### Calculated formation energy and band gap of crystals of space group R-3m that contain platinum

The following table gives the formation energy and band gap of 6 crystals of space group R-3m that contain platinum. Every value in it was calculated with PBE in ABINIT.

| crystal | formation energy (eV/atom) | band gap (eV) |
|---|---|---|
| TiPt | −0.580 | 0.00 |
| Rb4PdPtF12 | −2.139 | 1.70 |
| Na4PdPtF12 | −1.970 | 1.62 |
| Cs4PdPtF12 | −2.161 | 1.71 |
| K4PdPtF12 | −2.126 | 1.67 |
| Li4PdPtF12 | −1.907 | 1.69 |

The band gap ranges from 0.00 eV for TiPt up to 1.71 eV for Cs4PdPtF12. On the whole, crystals with a larger band gap have a lower formation energy, though the rule is not strict. Compare Li4PdPtF12 and Na4PdPtF12. The band gap is 1.69 eV for Li4PdPtF12 and 1.62 eV for Na4PdPtF12, the formation energy −1.907 eV/atom and −1.970 eV/atom. Here the crystal with the larger band gap has the higher formation energy, contrary to the trend.